Volume per atom and density of states near the Fermi level of crystals that contain titanium

The table below lists the volume per atom and density of states near the Fermi level of 10 crystals that contain titanium, calculated with PBE in the unnamed code.

| crystal | structure | volume per atom (Å³) | DOS within 0.2 eV of the Fermi level (states/eV per atom) |
|---|---|---|---|
| TiSe | Pnma | 17.612 | 0.579 |
| TiAs | rock salt | 17.468 | 0.801 |
| TiTaPd2Si4 | Pm | 15.344 | 0.349 |
| TiMo2Si6 | C222 | 13.734 | 0.382 |
| TiVWC | R3m | 13.185 | 0.777 |
| TiNbCo4 | F-43m | 12.463 | 1.468 |
| LaTiO3 | cubic perovskite | 12.366 | 0.431 |
| Zr2Ti2VN5 | Immm | 10.618 | 0.509 |
| TiAlC2 | P4/mmm | 10.059 | 0.531 |
| HfTi4N5 | R-3m | 10.041 | 0.417 |

The upper end of the volume per atom range was 17.612 Å³, for TiSe. The lower end was 10.041 Å³, for HfTi4N5. The density of states near the Fermi level did not follow the volume per atom in any evident way. TiNbCo4 and LaTiO3 had nearly the same volume per atom (12.463 Å³ and 12.366 Å³) but clearly different density of states near the Fermi level: 1.468 states/eV per atom against 0.431 states/eV per atom.